Surface energy, density of states near the Fermi level and work function for a set of films that contain tin

This table gives calculated values of the surface energy, density of states near the Fermi level and work function for 9 films that contain tin. All values come from PBEsol calculations run in GPAW.

| crystal | crystal structure | film | surface energy (J/m²) | DOS within 0.2 eV of the Fermi level (states/eV per atom) | work function (eV) |
|---|---|---|---|---|---|
| Mg3Sn(0001) | P6_3/mmc | 5.2 Å | 0.603 | 0.55 | 3.864 |
| HfSn(001) | P2_13 | 11.2 Å | 1.312 | 0.63 | 3.913 |
| LaCu2Sn2(100) | P4/nmm | 8.9 Å | 1.094 | 0.56 | 4.097 |
| AuSnBi(11-20) | P3m1 | 10.5 Å | 0.609 | 0.44 | 4.181 |
| Ti2HgSn(110) | Pmmm | 7.3 Å | 1.265 | 1.33 | 4.279 |
| CoAg2Sn(100) | P4/nmm | 6.1 Å | 1.298 | 0.90 | 4.435 |
| SnP3(10-11) | R-3m | 16.3 Å | 0.440 | 0.20 | 4.556 |
| Sn4S5(001) | I4/m | 5.5 Å | 0.198 | 0.41 | 4.631 |
| Ni2AuSn(110) | Heusler | 6.5 Å | 1.290 | 0.63 | 4.908 |

With 1.33 states/eV per atom, the density of states near the Fermi level of Ti2HgSn(110) is the highest in this table. The density of states near the Fermi level of SnP3(10-11), 0.20 states/eV per atom, is the lowest. As a tendency, a crystal with a higher density of states near the Fermi level also has a higher surface energy. Ti2HgSn(110) and HfSn(001) go against this tendency. The density of states near the Fermi level is 1.33 states/eV per atom for Ti2HgSn(110) and 0.63 states/eV per atom for HfSn(001), so it is higher for Ti2HgSn(110), but the surface energy of Ti2HgSn(110) is lower: 1.265 J/m² compared with 1.312 J/m². Compare Mg3Sn(0001) and LaCu2Sn2(100). Their density of states near the Fermi level is almost equal, at 0.55 states/eV per atom and 0.56 states/eV per atom, while the surface energy is 0.603 J/m² for Mg3Sn(0001) and 1.094 J/m² for LaCu2Sn2(100).